**Table of band gap, lattice parameter a and density for crystals of space group P-43m that contain tellurium**

Listed here are 11 crystals of space group P-43m that contain tellurium with their band gap, lattice parameter a and density, calculated at the r2SCAN level using the unnamed plane-wave code. Unlike the other columns, the mean atomic mass was not calculated but derived from the formula of each crystal.

| crystal | band gap (eV) | a (Å) | mean atomic mass (u) | density (g/cm³) |
|---|---|---|---|---|
| Hg4Te3S | 0.0 | 6.4151 | 152.2 | 7.656 |
| Be4Te3O | 0.2 | 5.2141 | 54.4 | 5.094 |
| VAg3Te4 | 0.6 | 6.4080 | 110.6 | 5.585 |
| Cd4TeSe3 | 0.9 | 6.2403 | 101.8 | 5.564 |
| Cd4Te3Se | 1.0 | 6.4522 | 113.9 | 5.634 |
| Zn4Te3S | 1.5 | 5.9354 | 84.5 | 5.371 |
| Mg3HgTe4 | 1.6 | 6.4916 | 98.0 | 4.758 |
| Zn4TeS3 | 1.7 | 5.5754 | 60.7 | 4.650 |
| Mg3CdTe4 | 2.4 | 6.4881 | 87.0 | 4.230 |
| Mg3ZnTe4 | 2.4 | 6.3797 | 81.1 | 4.149 |
| MgBe3Te4 | 2.5 | 5.8741 | 70.2 | 4.602 |

At 6.4916 Å, the lattice parameter a of Mg3HgTe4 is the largest in the set. The smallest lattice parameter a belongs to Be4Te3O, with 5.2141 Å. Where one crystal has a larger lattice parameter a than another, its mean atomic mass is in most cases higher too.

Mg3HgTe4 does not fit this tendency: its lattice parameter a is larger than that of Hg4Te3S (6.4916 Å against 6.4151 Å), yet its mean atomic mass is lower (98.0 u against 152.2 u). The series Mg3ZnTe4 6.3797 Å, Mg3CdTe4 6.4881 Å, Mg3HgTe4 6.4916 Å differs in one element only, taken from successive rows of one group. Along it, the lattice parameter a rises each time. Hg4Te3S and Mg3ZnTe4 have nearly the same lattice parameter a (6.4151 Å and 6.3797 Å), yet their mean atomic masses differ clearly: 152.2 u against 81.1 u.